# Crystals of three elements compared by elastic constant C44, minimum direct gap and longitudinal speed of sound

Here are 11 crystals of three elements, each with its elastic constant C44, minimum direct gap and longitudinal speed of sound. None of these numbers is measured. They come from PBEsol+D3(BJ) calculations that I ran in GPAW 26.7.0.

| crystal | C44 (GPa) | minimum direct gap (eV) | longitudinal speed of sound (km/s) |
|---|---|---|---|
| ZnCd3Se4 (P-43m) | 25.25 | 0.70 | 3.8 |
| Zn4SeS3 (P-43m) | 46.27 | 1.90 | 5.2 |
| GaBP2 (R3m) | 69.86 | 1.15 | 7.6 |
| B2SbAs (P-4m2) | 126.35 | 0.80 | 6.7 |
| B2AsP (P-4m2) | 171.49 | 1.21 | 9.1 |
| CsSnAs (P6_3mc) | 22.66 | 0.46 | 3.2 |
| GaAl3N4 (P-43m) | 168.65 | 3.35 | 9.4 |
| Cd2SeS (P-4m2) | 22.86 | 0.74 | 3.9 |
| Al3AsP2 (P3m1) | 38.00 | 2.38 | 7.0 |
| ZnCd3Te4 (P-43m) | 22.53 | 0.91 | 3.4 |
| NaCdF3 (cubic perovskite) | 7.98 | 4.56 | 4.8 |

Crystals with a higher elastic constant C44 mostly turn out to have a higher longitudinal speed of sound as well. The tendency does not hold for ZnCd3Se4 compared with NaCdF3. Although the elastic constant C44 of ZnCd3Se4 is higher (25.25 GPa against 7.98 GPa), its longitudinal speed of sound, 3.8 km/s, is lower than the 4.8 km/s of NaCdF3.

The highest elastic constant C44 in the table belongs to B2AsP, at 171.49 GPa, and the lowest to NaCdF3, at 7.98 GPa. If I separate the 3 crystals that contain boron from the others, their mean elastic constant C44 comes to 122.57 GPa, compared with 44.27 GPa.